The table lists the density, minimum direct gap and volume per atom of 13 crystals that contain selenium. All values were calculated with r2SCAN in VASP 6.6.1.

```
crystal               density (g/cm³)  minimum direct gap (eV)  volume per atom (Å³)
Pb2SeS (P-4m2)                  5.746                    1.125                37.959
Sr3Te2Se (P-6m2)                4.633                    2.887                35.668
Bi3AsSe3 (R3m)                  6.567                    1.690                33.911
SnPb3Te2Se2 (C2/m)              7.611                    0.577                31.457
ZnPb3SeS3 (Pm)                  5.804                    1.778                30.832
ZnBeCd3Te4Se (C222)             5.565                    1.405                29.869
Sn3Pb4Se7 (R-3m)                7.274                    0.149                28.337
GaInCdSe4 (I-4)                 5.296                    1.648                27.448
Zn3CdTe2Se2 (Pm)                5.559                    1.122                26.947
AlAgSeS (I2_12_12_1)            4.484                    2.161                22.764
ZrHfTiSiSe8 (I-4)               5.985                    0.494                22.598
LiTaSe3 (R3c)                   6.383                    1.131                22.102
Mg2SeS (P4/mmm)                 3.494                    2.912                18.968
```

Of all entries, Mg2SeS shows the largest minimum direct gap (2.912 eV). The smallest minimum direct gap belongs to Sn3Pb4Se7 (0.149 eV). A higher density usually goes with a smaller minimum direct gap here. This is a tendency, not a strict rule. Bi3AsSe3 and Zn3CdTe2Se2 do not fit the tendency. The density is 6.567 g/cm³ for Bi3AsSe3 and 5.559 g/cm³ for Zn3CdTe2Se2. The minimum direct gap is 1.690 eV for Bi3AsSe3 and 1.122 eV for Zn3CdTe2Se2, so the minimum direct gap of Bi3AsSe3 is larger. The 4 crystals that contain lead have a mean minimum direct gap of 0.907 eV. The others have a mean of 1.717 eV.